For 9 crystals of space group Cmm2 that contain selenium, we calculated lattice parameter b, lattice parameter c and minimum optical phonon frequency with PBEsol in VASP 6.6.1. The results are in the table.

| crystal | b (Å) | c (Å) | min. optical phonon at Γ (cm⁻¹) |
|---|---|---|---|
| Li3TaTe2Se2 | 9.34 | 6.362 | 36 |
| Zn3SnSe2S2 | 9.10 | 5.133 | 37 |
| Zn3PbSe2S2 | 9.06 | 5.247 | 35 |
| TaAg3Te2Se2 | 9.04 | 6.198 | 38 |
| TaAu3Te2Se2 | 8.84 | 6.091 | 35 |
| MgCd3Se2S2 | 8.37 | 5.914 | 44 |
| ZnCd3Se2S2 | 8.29 | 5.843 | 44 |
| Mg3HgSe2S2 | 8.27 | 5.838 | 41 |
| BeCd3Se2S2 | 8.14 | 5.705 | 48 |

In most cases, the crystal with the larger lattice parameter b has the lower minimum optical phonon frequency. Compare Zn3SnSe2S2 and TaAu3Te2Se2. Zn3SnSe2S2 has a larger lattice parameter b (9.10 Å, against 8.84 Å for TaAu3Te2Se2), but a higher minimum optical phonon frequency (37 cm⁻¹, against 35 cm⁻¹). Crystals that contain cadmium (3 of them) average 45 cm⁻¹ in minimum optical phonon frequency, the rest 37 cm⁻¹.